# Calculated longitudinal speed of sound, band gap and shear modulus for crystals that contain sulfur

For 12 crystals that contain sulfur, the longitudinal speed of sound, band gap and shear modulus were calculated with PBEsol using VASP, and the results are given below.

| crystal | structure | longitudinal speed of sound (km/s) | band gap (eV) | shear modulus (GPa) |
|---|---|---|---|---|
| MgPbS2 | P4/mmm | 4.560 | 0.00 | 37 |
| Hg3SeS2 | P3m1 | 3.151 | 0.00 | 15 |
| CdHg3TeS3 | P3m1 | 3.182 | 0.00 | 14 |
| Ni3Pb2S2 | R-3m | 3.542 | 0.00 | 30 |
| Ga2CuSbS2 | I-4m2 | 4.676 | 0.00 | 30 |
| W2S5O | I4/mmm | 5.948 | 0.00 | 44 |
| Cd2TeS | P3m1 | 3.509 | 0.00 | 14 |
| Zn4SO3 | P-43m | 5.720 | 0.36 | 38 |
| ZnCd2Te2S | I-4m2 | 3.653 | 0.58 | 18 |
| Cs2Pd2PtS4 | Fmmm | 2.528 | 1.28 | 10 |
| AlAgSeS | I2_12_12_1 | 4.280 | 1.48 | 13 |
| Mg4Te3S | Cm | 3.961 | 1.81 | 12 |

The shear modulus and the longitudinal speed of sound tend to rise together: a higher shear modulus usually goes with a higher longitudinal speed of sound. Hg3SeS2 goes against this tendency: its shear modulus is higher than that of Mg4Te3S (15 GPa against 12 GPa), yet its longitudinal speed of sound is lower (3.151 km/s against 3.961 km/s).

Grouping the crystals shows that the 4 which contain tellurium reach a mean shear modulus of 14 GPa, against 27 GPa for the others. The shear modulus of W2S5O, 44 GPa, is the highest value in the table, and that of Cs2Pd2PtS4, 10 GPa, is the lowest.